**Defect formation energy, outward shift of the neighbours and maximum shift of a host atom of point defects in crystals that contain phosphorus**

The following 10 point defects in crystals that contain phosphorus are listed with their defect formation energy, outward shift of the neighbours and maximum shift of a host atom, as calculated with PET-OMAD-S in the program UPET.

| crystal | crystal structure | defect | defect formation energy (eV) | mean outward shift of neighbours (Å) | max. shift of a host atom (Å) |
|---|---|---|---|---|---|
| Al6Sb2AsP3 | C2 | As-on-Sb antisite, cell of 36 atoms | -0.793 | -0.1 | 0.15 |
| AlIn5P6 | Cm | Al-on-In antisite (site 3 of 5), cell of 24 atoms | -0.690 | -0.1 | 0.14 |
| Ni2P | P-62m | Ni vacancy (11-fold site), cell of 26 atoms | -0.196 | 0.0 | 0.09 |
| Ga8SbAs6P | Pmm2 | P-on-As antisite (site 3 of 3), cell of 32 atoms | -0.103 | -0.1 | 0.07 |
| GaP | rock salt | P-on-Ga antisite, cell of 32 atoms | 0.259 | -0.1 | 0.12 |
| Al2PN | R-3m | P-on-Al antisite, cell of 28 atoms | 0.649 | 0.2 | 0.27 |
| NbAsP | C2/m | Nb-on-P antisite, cell of 36 atoms | 1.817 | 0.2 | 0.27 |
| GaIn3P4 | Amm2 | P vacancy (next to 1 Ga and 3 In), cell of 31 atoms | 2.071 | -0.1 | 0.55 |
| BaPtP | P2_13 | P vacancy, cell of 23 atoms | 2.750 | 0.3 | 0.34 |
| AlGa5P2N4 | P3m1 | Ga vacancy (site 2 of 5), cell of 35 atoms | 4.679 | 0.3 | 0.39 |

The maximum shift of a host atom ranges from 0.07 Å for the P-on-As antisite in Ga8SbAs6P to 0.55 Å for the P vacancy in GaIn3P4. Crystals with a larger maximum shift of a host atom tend to have a higher defect formation energy as well. One counterexample is the As-on-Sb antisite in Al6Sb2AsP3, whose maximum shift of a host atom of 0.15 Å is larger than that of the P-on-As antisite in Ga8SbAs6P (0.07 Å), although its defect formation energy, -0.793 eV, is lower than the -0.103 eV of the P-on-As antisite in Ga8SbAs6P. Each defect is neutral, and its energy is given for exchange of atoms with the pure elements.